## Films with (100) faces and their calculated net spin moment per atom and surface energy

Calculations with PBEsol in GPAW provide the net spin moment per atom and surface energy of the 10 films with (100) faces compiled below.

| crystal | crystal structure | film | net moment per atom (μB) | surface energy (J/m²) |
|---|---|---|---|---|
| FeCo2WP2(100) | Pmn2_1 | 5.4 Å | 0.13 | 2.57 |
| CeAgSb2(100) | P4/nmm | 8.7 Å | 0.13 | 1.10 |
| VO2(100) | rutile | 9.1 Å | 0.33 | 0.71 |
| Cr2AlB2(100) | Cmmm | 4.4 Å | 0.45 | 3.70 |
| CoNiCu2(100) | I-4m2 | 5.3 Å | 0.58 | 2.25 |
| MgMnGe(100) | P4/nmm | 9.6 Å | 0.72 | 1.55 |
| KMnCuS2(100) | I-4m2 | 3.9 Å | 1.00 | 0.52 |
| MnCoAs(100) | P4/nmm | 3.6 Å | 1.43 | 1.78 |
| FeCo2Pd2(100) | C2/m | 10.9 Å | 1.43 | 2.35 |
| MnFeNi2(100) | I-4m2 | 3.5 Å | 2.08 | 2.36 |

Sorting the crystals by surface energy does not produce any clear ordering in net spin moment per atom. The surface energy of Cr2AlB2(100), 3.70 J/m², is the highest surface energy in the set. At the other end lies KMnCuS2(100), with 0.52 J/m².